For 12 crystals that contain gallium, the formation energy and mean nearest-neighbour distance were calculated with PET-OMat-S, using UPET. The results are collected in the table that follows. Unlike the other columns, the mean atomic mass was not calculated but derived from each formula.

| crystal | structure | formation energy (eV/atom) | mean atomic mass (u) | mean nearest-neighbour distance (Å) |
|---|---|---|---|---|
| Sc3Al3Ga5BN12 | P31m | -0.97 | 31.0 | 1.89 |
| GaAlN2 | I4_1/amd | -0.64 | 31.2 | 2.05 |
| V3Mn3Ga2N2 | P-4m2 | -0.49 | 48.5 | 2.08 |
| Ti3Ga2Cu3B | Amm2 | -0.16 | 53.8 | 2.40 |
| Al2Ga2SbAs2P | P2 | -0.33 | 62.0 | 2.47 |
| Al3Ga3CoNiPt2 | Pm | -0.60 | 79.8 | 2.48 |
| Al3Ga3Ni2Pt2 | Pm | -0.64 | 79.8 | 2.48 |
| GaAlAs2 | C222 | -0.41 | 61.6 | 2.48 |
| GaCoCu2 | Heusler | 0.04 | 63.9 | 2.50 |
| GaCd3C | Pm-3m | 0.71 | 83.8 | 2.53 |
| GaInSbAs | Pm | -0.17 | 95.3 | 2.61 |
| GaAg3Pd3Sb | R3m | -0.14 | 104.3 | 2.72 |

Of all the entries, GaAg3Pd3Sb shows the largest mean nearest-neighbour distance and Sc3Al3Ga5BN12 the smallest: 2.72 Å against 1.89 Å. As a rule, though not without exceptions, the mean atomic mass rises with the mean nearest-neighbour distance. One departure from the rule concerns GaCoCu2 and Al3Ga3CoNiPt2. Although GaCoCu2 has the larger mean nearest-neighbour distance (2.50 Å, compared with 2.48 Å), its mean atomic mass of 63.9 u is lower than the 79.8 u of Al3Ga3CoNiPt2.

It should be kept in mind that such calculations say nothing about whether every one of these crystals can be synthesised. Some are known only as theoretical structures.